# Calculated formation energy and volume per atom for crystals of space group F-43m

For 8 crystals of space group F-43m I give here the formation energy and volume per atom. The values come from my own calculations with MACE-MPA-0, run in MACE. Of the quantities listed, only the mean atomic mass is not a calculated value, because it is given by the formula.

```
crystal     mean atomic mass (u)  formation energy (eV/atom)  volume per atom (Å³)
TiPd5                         97                       -0.16                16.404
InCoNiCu                      74                        0.16                13.505
KBH4                           9                       -0.47                12.680
CoCuAgSn                      87                        0.20                15.361
CaCu5                         60                       -0.05                14.864
BaNaCeNbO6                    49                       -2.93                15.496
HgCdTe2                      142                       -0.34                36.904
CaAu5                        171                       -0.41                20.288
```

- A higher mean atomic mass mostly goes with a larger volume per atom in this table.
- The volume per atom of InCoNiCu is smaller than that of BaNaCeNbO6 (13.505 Å³ against 15.496 Å³), even though InCoNiCu has the higher mean atomic mass (74 u against 49 u).
- No crystal here exceeds the volume per atom of HgCdTe2, which is 36.904 Å³, and none falls below that of KBH4, which is 12.680 Å³.